## Calculated lattice parameter b, formation energy and band gap for crystals of space group Cmcm that contain copper

Below are the lattice parameter b, formation energy and band gap for 12 crystals of space group Cmcm that contain copper. All values were calculated with AM05 using SIESTA 5.4.2.

| crystal | b (Å) | formation energy (eV/atom) | band gap (eV) |
|---|---|---|---|
| TlCu2Br3 | 12.91 | -0.460 | 2.075 |
| NaCu2Br3 | 13.80 | -0.665 | 1.861 |
| CsCu2Br3 | 12.78 | -0.871 | 1.827 |
| SrCuBiS3 | 12.86 | -0.946 | 1.555 |
| SrLuCuS3 | 12.86 | -1.732 | 1.178 |
| SrScCuS3 | 12.77 | -1.701 | 0.870 |
| ScCu | 9.91 | -0.190 | 0.000 |
| ZrCu | 10.38 | -0.105 | 0.000 |
| NiCu2Sn | 9.49 | -0.059 | 0.000 |
| TiCu | 10.10 | -0.019 | 0.000 |
| NbCu | 10.47 | 0.079 | 0.000 |
| TaCu | 10.41 | 0.115 | 0.000 |

At the top of the range of lattice parameter b is NaCu2Br3 with 13.80 Å. At the bottom is NiCu2Sn with 9.49 Å. A larger lattice parameter b mostly goes with a larger band gap in this table. Against this tendency, SrLuCuS3 has a larger lattice parameter b than CsCu2Br3 (12.86 Å against 12.78 Å) and still a smaller band gap (1.178 eV against 1.827 eV). Splitting the table, the 3 crystals that contain bromine give a mean lattice parameter b of 13.16 Å and the remaining ones 11.03 Å.